For this table we took 10 crystals of four elements and ran PBEsol calculations in VASP 6.6.1 to get their density, Young's modulus, electronic permittivity and elastic constant C12.

```
crystal,structure,density (g/cm³),Young's modulus (GPa),electronic relative permittivity,C12 (GPa)
Mg3Zn2CdSe6,P31m,4.3,47,6.0,44.09
YV2InO8,I-4,5.3,134,5.5,137.57
AlGaB2N4,P3m1,4.3,353,5.2,162.84
Sr2TiSnO6,P4/mmm,5.8,256,5.0,114.10
Na3CaYTe4,P-43m,3.5,17,5.0,23.40
CsTiTlBr6,P3m1,5.0,9,4.9,12.01
Mg4TeSeS2,P3m1,3.0,40,4.8,40.29
BaCaHf2O6,P4/mmm,7.5,242,4.6,85.52
YTaGe2O8,I-4m2,6.3,222,4.5,68.80
Al2GaInO6,P-3m1,5.4,246,3.9,175.57
```

On the whole, Young's modulus and elastic constant C12 moved together here. Where the Young's modulus was higher, the elastic constant C12 was mostly higher. One exception was BaCaHf2O6 against YV2InO8. BaCaHf2O6 had the higher Young's modulus (242 GPa against 134 GPa), yet its elastic constant C12 was lower, 85.52 GPa against 137.57 GPa. When we split the table, the 5 crystals that contain oxygen averaged a Young's modulus of 220 GPa and the rest one of 93 GPa. The highest Young's modulus in the table belonged to AlGaB2N4 (353 GPa), and the lowest Young's modulus belonged to CsTiTlBr6 (9 GPa).